## Computed electron affinity, surface energy, ionisation energy and band gap of films with (110) faces

Each row holds one of 11 films with (110) faces. The columns give electron affinity, surface energy, ionisation energy and band gap. The values come from calculations with LDA in GPAW.

```
crystal,crystal structure,film,electron affinity (eV),surface energy (J/m²),ionisation energy (eV),band gap (eV)
GaSb(110),zinc blende,8.6 Å,4.031,0.663,4.6,0.56
AlP(110),zinc blende,9.6 Å,4.938,1.095,5.9,0.92
PbTe(110),rock salt,4.5 Å,3.897,0.330,4.8,0.94
ZrO2(110),I4_1/amd,7.0 Å,2.857,1.903,6.1,3.28
CdF2(110),fluorite,5.6 Å,4.633,0.785,7.4,2.79
LiCl(110),rock salt,5.4 Å,1.957,0.516,6.5,4.51
BeSe(110),zinc blende,7.2 Å,3.752,0.736,6.2,2.42
InAs(110),zinc blende,8.5 Å,4.284,0.637,5.1,0.79
Cu3AgO2(110),Cmce,8.7 Å,5.603,1.119,5.8,0.21
GaCuSe2(110),I-42d,7.8 Å,4.229,0.550,5.3,1.10
SnS2(110),I-42d,5.7 Å,4.324,0.312,6.0,1.68
```

The table shows a tendency. As the ionisation energy grows, the band gap mostly grows as well. Compare Cu3AgO2(110) with PbTe(110). The ionisation energy of Cu3AgO2(110) is higher: 5.8 eV against 4.8 eV. The band gap of Cu3AgO2(110) is smaller: 0.21 eV against 0.94 eV. AlP(110) and GaCuSe2(110) form another exception. AlP(110) has the higher ionisation energy of the two, at 5.9 eV against 5.3 eV. Its band gap, however, is smaller than that of GaCuSe2(110), at 0.92 eV against 1.10 eV.